Mean nearest-neighbour distance and band gap of crystals that contain selenium, calculated values

I calculated the mean nearest-neighbour distance and band gap of 7 crystals that contain selenium with PBE+D3(BJ) in GPAW. The results are in the table. The mean atomic mass in the table is not a calculated result. It follows from the formula.

| crystal | structure | mean nearest-neighbour distance (Å) | mean atomic mass (u) | band gap (eV) |
|---|---|---|---|---|
| AlInSeS | Pm | 2.477 | 63.2 | 1.2 |
| W3SeS5 | Cm | 2.419 | 87.9 | 0.9 |
| GaInSeS | P6_3mc | 2.512 | 73.9 | 0.6 |
| Zn3TeSeS | P3m1 | 2.422 | 72.5 | 0.4 |
| NbRe3Se4S4 | Pm | 2.435 | 91.3 | 0.0 |
| Hf2TiSnSe4S4 | Cm | 2.526 | 80.6 | 0.0 |
| ReSeS | P-6m2 | 2.466 | 99.1 | 0.0 |

There is a tendency for the mean atomic mass to be lower in crystals whose band gap is larger. Not every pair follows the tendency. W3SeS5 has a larger band gap than Zn3TeSeS (0.9 eV against 0.4 eV), yet its mean atomic mass of 87.9 u is higher than the 72.5 u of Zn3TeSeS.